Electron affinity, ionisation energy and minimum direct gap of films with (11-20) faces

The electron affinity, ionisation energy and minimum direct gap in this table came from LAK calculations run in VASP, one for each of the 7 films with (11-20) faces. Before any of this, the crystal structures had been relaxed with PBE.

| crystal | crystal structure | film | electron affinity (eV) | ionisation energy (eV) | minimum direct gap (eV) |
|---|---|---|---|---|---|
| Mg4CdSe5(11-20) | R3m | 6.4 Å | 3.36 | 6.2 | 2.89 |
| Al2AsP(11-20) | P3m1 | 7.9 Å | 3.62 | 6.0 | 2.38 |
| GaAlP2(11-20) | R3m | 11.7 Å | 4.12 | 6.0 | 2.27 |
| Mg2AsI(11-20) | R3m | 8.8 Å | 3.42 | 5.3 | 1.97 |
| B2SbAs(11-20) | P3m1 | 3.6 Å | 4.17 | 5.4 | 1.32 |
| GaInSb2(11-20) | R3m | 11.4 Å | 3.96 | 4.7 | 0.73 |
| BiSb(11-20) | R3m | 4.5 Å | 4.29 | 4.4 | 0.41 |

The largest minimum direct gap in the table belonged to Mg4CdSe5(11-20) (2.89 eV), and the smallest minimum direct gap belonged to BiSb(11-20) (0.41 eV). There was a rough trend: a larger minimum direct gap tended to come with a higher ionisation energy. Mg2AsI(11-20) and B2SbAs(11-20) were among the cases that broke the trend. With 1.97 eV, Mg2AsI(11-20) had a minimum direct gap that was larger than the 1.32 eV of B2SbAs(11-20), and still its ionisation energy of 5.3 eV was lower than the 5.4 eV of B2SbAs(11-20).